For 13 crystals of three elements, the electronic permittivity, basal-plane thermal expansion coefficient at 300 K and isotopically pure lattice thermal conductivity at 300 K were calculated with PBEsol, using VASP. The results are given in the following table.

```
crystal	structure	electronic relative permittivity	basal-plane thermal expansion coefficient at 300 K (×10⁻⁶/K)	lattice thermal conductivity at 300 K, single isotopes (W/(m K))
Mg2PI	R-3m	7.56	17.0	2
Ca2AsI	R-3m	6.57	17.0	2
ScCuS2	P3m1	10.99	9.9	5
BaMg2P2	P-3m1	8.60	10.7	6
MgZn2O3	P-3m1	4.47	12.2	8
KYO2	R-3m	3.63	9.8	8
LuPO4	I4_1/amd	3.40	4.2	15
CaHgO2	R-3m	4.28	12.1	16
Al2GaN3	P-3m1	5.91	8.0	20
LiAlO2	R-3m	3.11	9.5	25
GaAlP2	R3m	9.47	4.9	49
GaAlP2	P3m1	9.46	3.7	50
Al2GaN3	P3m1	4.98	3.2	138
```

The data indicate that a smaller basal-plane thermal expansion coefficient at 300 K is usually found alongside a higher isotopically pure lattice thermal conductivity at 300 K. Against the tendency, LiAlO2 shows a higher isotopically pure lattice thermal conductivity at 300 K than LuPO4 (25 W/(m K) against 15 W/(m K)) together with a larger basal-plane thermal expansion coefficient at 300 K (9.5 ×10⁻⁶/K against 4.2 ×10⁻⁶/K). The tendency is broken by MgZn2O3 and ScCuS2 as well. The isotopically pure lattice thermal conductivity at 300 K is higher for MgZn2O3 (8 W/(m K)) than for ScCuS2 (5 W/(m K)), while the basal-plane thermal expansion coefficient at 300 K of MgZn2O3 (12.2 ×10⁻⁶/K) is larger than the basal-plane thermal expansion coefficient at 300 K of ScCuS2 (9.9 ×10⁻⁶/K).